## Table of density and mean nearest-neighbour distance for crystals of space group P-1

For 17 crystals of space group P-1, density and mean nearest-neighbour distance were calculated with PBEsol in VASP and are given in the table. The mean atomic mass came from the formula, not from the calculations.

<table>
<tr><th>crystal</th><th>mean atomic mass (u)</th><th>density (g/cm³)</th><th>mean nearest-neighbour distance (Å)</th></tr>
<tr><td>SrV2P4O14</td><td>26</td><td>3.5</td><td>1.615</td></tr>
<tr><td>WSe3</td><td>105</td><td>7.7</td><td>2.398</td></tr>
<tr><td>CuH2SO5</td><td>20</td><td>3.3</td><td>1.376</td></tr>
<tr><td>PdPt3Se4S4</td><td>95</td><td>7.4</td><td>2.287</td></tr>
<tr><td>Zn2NiCuS8</td><td>42</td><td>4.4</td><td>2.172</td></tr>
<tr><td>ZrHfTi2O8</td><td>41</td><td>6.0</td><td>1.969</td></tr>
<tr><td>V2AlBiO8</td><td>39</td><td>5.8</td><td>1.802</td></tr>
<tr><td>Li9Al4</td><td>13</td><td>1.3</td><td>2.683</td></tr>
<tr><td>WMo3</td><td>118</td><td>12.7</td><td>2.714</td></tr>
<tr><td>K4SnO4</td><td>38</td><td>3.1</td><td>2.282</td></tr>
<tr><td>Sn3TeSeS2</td><td>90</td><td>5.5</td><td>2.739</td></tr>
<tr><td>Ca4Zr3HfTe12</td><td>107</td><td>6.0</td><td>2.906</td></tr>
<tr><td>CrWMo2B16</td><td>30</td><td>6.1</td><td>1.847</td></tr>
<tr><td>CaGe2O5</td><td>33</td><td>4.8</td><td>1.844</td></tr>
<tr><td>WMoO6</td><td>47</td><td>5.8</td><td>1.785</td></tr>
<tr><td>LaB2BrO4</td><td>38</td><td>4.6</td><td>1.678</td></tr>
<tr><td>Sn3Te2S2</td><td>96</td><td>5.7</td><td>2.767</td></tr>
</table>

The largest mean nearest-neighbour distance was found for Ca4Zr3HfTe12, at 2.906 Å. The smallest mean nearest-neighbour distance was that of CuH2SO5, at 1.376 Å. On the whole, a higher mean atomic mass went with a larger mean nearest-neighbour distance in this table. WMoO6 and Li9Al4 did not fit the tendency. WMoO6 had the higher mean atomic mass, 47 u against 13 u, and still the smaller mean nearest-neighbour distance, 1.785 Å against 2.683 Å.